### Crystals of space group P3m1 compared by density, formation energy and volume per atom

Here we compare density, formation energy and volume per atom for 14 crystals of space group P3m1. The values come from calculations with r2SCAN+rVV10, run in VASP. The formula fixes the mean atomic mass. It is not an output of the calculations.

```
crystal      mean atomic mass (u)  density (g/cm³)  formation energy (eV/atom)  volume per atom (Å³)
ScGeBi3Se7                  108.1             6.67                      -0.687                  26.9
TaNbTe3S                    114.8             7.48                      -0.638                  25.5
Pd4SnTe5Se5                 105.1             7.51                      -0.265                  23.2
PdTeSe                      104.3             7.86                      -0.344                  22.0
AlBBiAs                      80.4             6.09                       0.146                  21.9
HfWSe2S2                     97.4             7.46                      -1.066                  21.7
NbMoSe3S                     76.3             6.10                      -0.924                  20.8
GaBiN2                       76.7             8.05                       0.181                  15.8
MgTiGe2O5                    33.0             3.92                      -1.999                  14.0
ZrSi2C3                      30.6             4.45                       0.403                  11.4
ZrTiNbN3                     45.7             7.01                      -1.717                  10.8
Ga3B3PN5                     28.6             4.83                      -0.511                   9.8
ScAlGaN3                     30.6             5.26                      -1.317                   9.7
NiH2O2                       18.5             3.89                      -0.890                   7.9
```

Mean atomic mass and density tend to move together. Where the mean atomic mass is higher, the density is mostly higher. ScGeBi3Se7 goes against this. Its mean atomic mass is higher than that of GaBiN2, 108.1 u against 76.7 u. Yet its density is lower: 6.67 g/cm³ against 8.05 g/cm³. Density depends on two things: mean atomic mass and volume per atom. The atoms of ScGeBi3Se7 are heavier than those of GaBiN2. They also take up more room, 26.9 Å³ against 15.8 Å³. That makes ScGeBi3Se7 the less dense crystal. Another case goes against the trend. Compare AlBBiAs with ZrTiNbN3. For mean atomic mass, AlBBiAs leads with 80.4 u, while ZrTiNbN3 has 45.7 u. For density, the order does not follow: AlBBiAs has 6.09 g/cm³, ZrTiNbN3 has 7.01 g/cm³, so the value for AlBBiAs is lower. Of the two, AlBBiAs has the heavier atoms. Still, it is the less dense one. Its atoms take up more room: 21.9 Å³ per atom against 10.8 Å³ for ZrTiNbN3. Density is mean atomic mass over volume per atom, so this explains it. Compare the two ends. GaBiN2 shows the highest density, 8.05 g/cm³. NiH2O2 shows the lowest density, 3.89 g/cm³.